Crystals of two elements: minimum direct gaps

Calculations with WC in ABINIT 10.8.3 were performed for 12 crystals of two elements, and the resulting minimum direct gaps are collected in the table below. The geometries were taken from an earlier relaxation with PBEsol. The mean atomic mass is determined by the formula alone and does not come from the calculations.

```
crystal	minimum direct gap (eV)	mean atomic mass (u)
ZnSe (P6_3mc)	1.2	72.2
Si5Sn3 (P-43m)	0.5	62.1
In2O3 (R-3c)	1.2	55.5
Cu2O (Pn-3m)	0.5	47.7
GeO2 (rutile)	1.5	34.9
TiO2 (P3_221)	3.5	26.6
Al4C3 (R-3m)	1.9	20.6
MgO (wurtzite)	3.4	20.2
SiC (P6_3mc)	3.3	20.0
Si3N4 (P6_3/m)	4.4	20.0
SiO2 (P1)	5.8	20.0
LiF (rock salt)	9.1	13.0
```

For most entries, a larger minimum direct gap is accompanied by a lower mean atomic mass. This does not hold for ZnSe and Cu2O. The minimum direct gap of ZnSe is larger (1.2 eV against 0.5 eV), but its mean atomic mass is higher (72.2 u against 47.7 u).